## Films that contain silicon: calculated surface energy and electron affinity

All values of surface energy and electron affinity in the table refer to 14 films that contain silicon and were computed with VASP at the LDA level.

| crystal | crystal structure | film | surface energy (J/m²) | electron affinity (eV) |
|---|---|---|---|---|
| HfSiO4(110) | I4_1/amd | 6.9 Å | 1.643 | 3.895 |
| SiGeSnN4(010) | P2_1/m | 6.2 Å | 2.099 | 5.470 |
| SiO2(001) | P4_32_12 | 5.2 Å | 2.286 | 4.540 |
| MgSiO3(10-11) | R-3 | 15.6 Å | 2.086 | 2.371 |
| Sc2TiSiO7(010) | Cm | 8.6 Å | 1.464 | 2.816 |
| ZrSiO4(110) | I4_1/amd | 9.3 Å | 1.529 | 3.805 |
| TiSiO4(010) | Cmmm | 12.5 Å | 1.305 | 6.963 |
| SiSn2C(11-20) | R3m | 3.8 Å | 0.670 | 4.414 |
| Si3Ge3Sn2C2(11-20) | R3m | 3.7 Å | 0.607 | 4.556 |
| Ge2SiN4(010) | P2_1/m | 4.5 Å | 2.706 | 5.726 |
| Si2GeN4(010) | P2_1/m | 4.4 Å | 2.979 | 5.456 |
| SiGeO4(100) | Pmn2_1 | 8.3 Å | 2.572 | 5.829 |
| Si2GeC(100) | Pmn2_1 | 6.7 Å | 1.376 | 4.732 |
| Si2N2O(110) | Cmc2_1 | 4.7 Å | 2.065 | 3.680 |

The highest surface energy in the table is found for Si2GeN4(010), at 2.979 J/m², and the lowest for Si3Ge3Sn2C2(11-20), at 0.607 J/m². Within this table, the electron affinity and the surface energy show no clear relation to each other. A similar electron affinity, 4.540 eV for SiO2(001) and 4.556 eV for Si3Ge3Sn2C2(11-20), does not imply a similar surface energy: the values are 2.286 J/m² and 0.607 J/m².